The 21 crystals that contain boron below are listed with their minimum optical phonon frequency, maximum zone-centre phonon frequency without LO shift and density, computed by PET-MAD-S 1.6 in UPET 0.3.1.

```
crystal            min. optical phonon at Γ (cm⁻¹)  max. phonon at Γ, no LO shift (cm⁻¹)  density (g/cm³)
Ga2W2BC (Amm2)                                24.9                                655.49           11.380
Na4BN2Cl (P4/mmm)                             94.2                               1696.42            1.333
Y5Si3B (P6_3/mcm)                            -33.6                                414.39            4.400
Li4BN2Cl (P4/mmm)                            167.4                               1711.26            1.227
ScAl3B2N6 (Cm)                               -60.4                               1287.48            3.138
ThMoB4 (Cmmm)                                117.8                                859.41            9.175
B5As3N2 (Imm2)                               146.6                                948.58            4.984
AlIn3B2N6 (Cm)                              -354.6                               1033.24            5.968
In2BSb2P (C2/m)                              -59.3                               1021.30            6.055
Al3GeB5 (Amm2)                                79.2                                942.71            3.849
Ga6BSb7 (R3m)                                 28.7                                536.32            5.570
AlBN2 (R3m)                                  320.3                               1047.96            3.346
InB3Sb4 (Pm)                                  44.0                                573.76            6.088
PbBPF10 (P-62m)                              -63.5                               1085.45            4.122
B2SbP (P3m1)                                 153.1                                772.91            4.902
AlB4Sb5 (R3m)                                 48.2                                589.28            5.636
LaAg3B2 (P6/mmm)                              88.3                                444.47            8.450
GaBSb2 (P3m1)                                 62.4                                543.85            5.811
AlB2Sb3P6 (P31m)                              73.2                                608.09            4.083
SnBN2Cl (I-4m2)                              152.4                               1592.15            4.767
Sc4BN5 (C2/m)                               -611.1                                686.40            4.157
```

AlBN2 has the highest minimum optical phonon frequency in the table, 320.3 cm⁻¹. The lowest is that of Sc4BN5, -611.1 cm⁻¹. Sorting by maximum zone-centre phonon frequency without LO shift does not bring the values of minimum optical phonon frequency into any recognizable order.

In the table of phonon frequencies, negative values denote imaginary frequencies. An imaginary frequency indicates that the structure is not stable in this form. Calculations of this kind do not show whether all of these crystals can be made. Some of them exist only on paper.